**Young's modulus, bulk modulus, elastic constant C11 and product of resistivity and mean free path computed for elemental crystals**

This table contains calculated values of the Young's modulus, bulk modulus, elastic constant C11 and product of resistivity and mean free path for 7 elemental crystals. The calculations were made with r2SCAN+rVV10 in VASP.

| crystal | Young's modulus (GPa) | bulk modulus (GPa) | C11 (GPa) | resistivity × mean free path (×10⁻¹⁶ Ω m²) |
|---|---|---|---|---|
| Ag (fcc) | 92 | 113 | 137 | 8.4 |
| Mo (bcc) | 340 | 277 | 502 | 6.2 |
| Ni (fcc) | 283 | 226 | 318 | 4.4 |
| Pd (fcc) | 124 | 196 | 229 | 4.4 |
| Ta (bcc) | 187 | 206 | 281 | 4.3 |
| Ir (fcc) | 603 | 388 | 645 | 3.7 |
| Rh (fcc) | 421 | 291 | 459 | 3.2 |

A tendency is seen for the bulk modulus to be lower in crystals whose product of resistivity and mean free path is larger. An exception is Mo: its product of resistivity and mean free path is larger than that of Ta (6.2 ×10⁻¹⁶ Ω m² against 4.3 ×10⁻¹⁶ Ω m²), yet its bulk modulus is higher (277 GPa against 206 GPa). A product of resistivity and mean free path of 8.4 ×10⁻¹⁶ Ω m² is calculated for Ag, the largest value in the table. The smallest, 3.2 ×10⁻¹⁶ Ω m², belongs to Rh.